# Computed band gap and reflectance at 589 nm in crystals that contain lithium

I ran PBEsol calculations in VASP 6.6.1 for 15 crystals that contain lithium. The table gives the resulting band gap and reflectance at 589 nm for each of them.

| crystal | structure | band gap (eV) | reflectance at 589 nm (%) |
|---|---|---|---|
| Li4AlGaRh2 | P-4m2 | 0.00 | 67.3 |
| Li8Al3GaRh4 | P-43m | 0.00 | 67.1 |
| Li2AlRh | F-43m | 0.00 | 67.1 |
| Li8AlGa3Rh4 | P-43m | 0.00 | 66.5 |
| Li2GaRh | F-43m | 0.00 | 65.4 |
| Li2TaBiO6 | R3 | 1.61 | 28.2 |
| LiVO3 | R-3 | 2.58 | 24.8 |
| Li2AlGaSe4 | I-4 | 2.50 | 21.4 |
| Li3BiO4 | I-43m | 1.15 | 17.9 |
| LiNbO3 | P4mm | 1.80 | 16.9 |
| Li3NbO4 | I-43m | 3.95 | 14.6 |
| Li3TaO4 | I-43m | 4.37 | 13.1 |
| LiAlO2 | R3m | 2.00 | 9.6 |
| Li8GeSnO8 | Amm2 | 3.21 | 9.5 |
| LiO | P4_2/mnm | 3.10 | 6.6 |

Of all entries, Li4AlGaRh2 has the highest reflectance at 589 nm, at 67.3 %, and LiO the lowest, at 6.6 %. As a rule, where the reflectance at 589 nm is higher, the band gap is smaller. Not every pair fits. The band gap of LiVO3 is larger than that of LiNbO3 (2.58 eV against 1.80 eV), although the reflectance at 589 nm of LiVO3 is higher (24.8 % against 16.9 %). A mean reflectance at 589 nm of 66.7 % holds for the 5 crystals that contain rhodium, and one of 16.3 % for all others.